## Crystals that contain carbon: phonon-limited resistivity at 300 K, basal-plane product of resistivity and mean free path, basal-plane Drude plasma energy and density

Each of the 10 crystals that contain carbon below appears with its phonon-limited resistivity at 300 K, basal-plane product of resistivity and mean free path, basal-plane Drude plasma energy and density. The values come from calculations with PBEsol in the unnamed plane-wave code.

```
crystal           resistivity from phonons at 300 K (μΩ cm)  basal-plane product of resistivity and mean free path (×10⁻¹⁶ Ω m²)  basal-plane Drude plasma energy (eV)  density (g/cm³)
Zr2HfC3 (P-3m1)                                       15.77                                                                 31.1                                  3.24            8.751
Nb2AlC (R-3m)                                         28.61                                                                 12.3                                  4.54            6.404
Nb2GaC (R3m)                                          17.66                                                                  9.9                                  5.36            7.853
Zr2TiC3 (P-3m1)                                       16.66                                                                 30.9                                  3.24            6.249
HfNbC2 (R-3m)                                         18.40                                                                 11.0                                  5.61           10.604
TiNbC2 (R-3m)                                         16.46                                                                 10.0                                  5.75            6.534
HfMoC (P3m1)                                         113.04                                                                 17.3                                  2.56           11.487
Ti2NbC3 (P-3m1)                                       18.13                                                                 13.0                                  4.85            6.045
Zr3C2 (P-3m1)                                         29.69                                                                 13.9                                  3.76            6.469
Zr2C (CdI2 type)                                      24.94                                                                 14.9                                  3.63            6.370
```

Zr2HfC3 has the largest basal-plane product of resistivity and mean free path in the table, 31.1 ×10⁻¹⁶ Ω m², and Nb2GaC the smallest, 9.9 ×10⁻¹⁶ Ω m². On the whole, the basal-plane product of resistivity and mean free path falls as the basal-plane Drude plasma energy rises: where the basal-plane Drude plasma energy is higher, the basal-plane product of resistivity and mean free path is mostly smaller. One exception involves Zr2HfC3 and HfMoC. Although Zr2HfC3 has the higher basal-plane Drude plasma energy, with 3.24 eV against 2.56 eV, its basal-plane product of resistivity and mean free path of 31.1 ×10⁻¹⁶ Ω m² is larger than that of HfMoC, 17.3 ×10⁻¹⁶ Ω m². Averaged over the 4 crystals that contain zirconium, the basal-plane product of resistivity and mean free path comes to 22.7 ×10⁻¹⁶ Ω m², compared with 12.2 ×10⁻¹⁶ Ω m² for the rest.